The table below lists the effective electron mass and band gap of 6 crystals with the cubic perovskite structure, calculated with WC in Elk 10.4.9. All crystal structures had first been relaxed with PBE, and the calculations were then carried out on those structures. Unlike the other columns, the mean atomic mass is not calculated but simply read off from the formula.

\begin{tabular}{lrrr}
\hline
crystal & electron mass (mₑ) & mean atomic mass (u) & band gap (eV) \\
\hline
BaZrO3 & 0.50 & 55.31 & 3.1 \\
KCdF3 & 0.45 & 41.70 & 3.0 \\
YAlO3 & 0.46 & 32.78 & 2.8 \\
KZnF3 & 0.44 & 32.29 & 3.6 \\
KCaF3 & 0.57 & 27.23 & 6.2 \\
KMgF3 & 0.51 & 24.08 & 6.9 \\
\hline
\end{tabular}

In the table, KMgF3 has the largest band gap and YAlO3 the smallest, with values of 6.9 eV and 2.8 eV respectively. On the whole, crystals with a larger band gap tend to have a lower mean atomic mass, although the trend is not without exceptions. The tendency does not hold for BaZrO3 and YAlO3. With a larger band gap (3.1 eV against 2.8 eV), BaZrO3 still has a higher mean atomic mass (55.31 u against 32.78 u).

We should keep in mind that WC tends to give band gaps smaller than those found by measurement.